Crystals of space group R-3 with their calculated elastic constant C44, Grüneisen parameter and minimum optical phonon frequency

For each of 16 crystals of space group R-3, the table shows the elastic constant C44, Grüneisen parameter and minimum optical phonon frequency. These figures were computed with PET-OMAD-S, using UPET 0.3.1.

| crystal | C44 (GPa) | Grüneisen parameter at 300 K | min. optical phonon at Γ (cm⁻¹) |
|---|---|---|---|
| CdSnF6 | 26.8 | 0.66 | 93.16 |
| ZnPdF6 | 42.4 | 0.76 | 131.73 |
| MgPdF6 | 48.1 | 0.77 | 129.99 |
| CaMgGe2O6 | 37.1 | 0.80 | 150.20 |
| CaSnB2O6 | 51.6 | 0.90 | 162.97 |
| MgGeSe3 | 18.6 | 1.12 | 73.56 |
| CaTiO3 | 58.1 | 1.17 | 178.87 |
| MgGeS3 | 28.7 | 1.20 | 102.10 |
| MgSnO3 | 70.9 | 1.21 | 148.44 |
| MgSiS3 | 39.0 | 1.23 | 149.64 |
| MgGeO3 | 81.6 | 1.24 | 194.30 |
| MgSiO3 | 103.2 | 1.31 | 278.05 |
| KSbO3 | 22.1 | 1.32 | 128.47 |
| CdSnO3 | 27.7 | 1.41 | 100.76 |
| ZnSiO3 | 29.5 | 1.55 | 141.24 |
| TiZnO3 | 35.3 | 1.69 | 131.80 |

The elastic constant C44 ranges from 18.6 GPa for MgGeSe3 to 103.2 GPa for MgSiO3. In most pairs of crystals, the one with the higher minimum optical phonon frequency also has the higher elastic constant C44. Compare CaMgGe2O6 with MgPdF6. With 150.20 cm⁻¹ against 129.99 cm⁻¹, CaMgGe2O6 has the higher minimum optical phonon frequency. Its elastic constant C44, however, is lower, at 37.1 GPa against 48.1 GPa. The tendency also fails for CaSnB2O6 and MgSnO3. With 162.97 cm⁻¹ against 148.44 cm⁻¹, CaSnB2O6 has the higher minimum optical phonon frequency, but its elastic constant C44 is lower: 51.6 GPa compared with 70.9 GPa for MgSnO3.